### Effective hole mass, effective electron mass and band gap for crystals that contain oxygen

Calculations with LDA in FLEUR gave the effective hole mass, effective electron mass and band gap shown here. The set covers 7 crystals that contain oxygen. Relaxation of the structures preceded these runs and used PBEsol. The column of mean atomic mass needs no calculation. The formula fixes it.

```
crystal    structure  hole mass (mₑ)  electron mass (mₑ)  band gap (eV)  mean atomic mass (u)
NbCuO3          R-3c           2.021               0.514          0.366                 40.89
ZnPbBi2O6         R3           2.611               2.561          1.715                 78.65
ZnAlInO4         R3m           2.214               0.257          1.852                 38.74
TiO2        I4_1/amd           1.413               0.550          2.035                 26.62
SrSb2O6        P-31m           3.569               0.395          2.845                 47.46
LuScO3        P2_1/m           0.952               1.145          3.680                 53.58
LuYO3         P2_1/m           0.900               0.839          4.077                 62.37
```

The effective electron mass is largest for ZnPbBi2O6 and smallest for ZnAlInO4. The two values are 2.561 mₑ and 0.257 mₑ. In most cases, where the mean atomic mass is higher, the effective electron mass is larger. The trend fails for SrSb2O6 against TiO2. Mean atomic mass: 47.46 u and 26.62 u. Effective electron mass: 0.395 mₑ and 0.550 mₑ. The effective electron mass of SrSb2O6 is smaller despite the higher mean atomic mass.